Results for films that contain nitrogen: minimum direct gap and electron affinity

Using GPAW at the PBE0@PBE level, we obtain the minimum direct gap and electron affinity of 9 films that contain nitrogen, listed in the table. We first relax all structures with PBE and then run the calculations on them.

```
crystal           crystal structure                    film  minimum direct gap (eV)  electron affinity (eV)
AlGa5N6(10-10)                 P31m                  14.4 Å                     3.90                    3.26
MgSiN2(100)                  Pna2_1                   5.3 Å                     4.26                    1.89
AlNO4(100)                      I-4                   4.6 Å                     5.94                    3.64
Li2SnN2(10-11)                P-3m1                   7.6 Å                     2.86                    2.24
Ge15Sb2N18(0001)                  –  8 Å, Sb at the surface                     1.93                    4.11
Ta3N5(001)                     Cmcm                  20.7 Å                     3.24                    2.78
AlN(110)                zinc blende                   4.7 Å                     4.08                    2.95
Li2HfN2(10-11)                P-3m1                   5.0 Å                     3.00                    0.83
Si2GeN4(010)                 P2_1/m                   7.5 Å                     2.94                    4.15
```

The largest value of the electron affinity belongs to Si2GeN4(010) (4.15 eV) and the smallest to Li2HfN2(10-11) (0.83 eV). For these crystals, knowing the minimum direct gap tells us little about the electron affinity.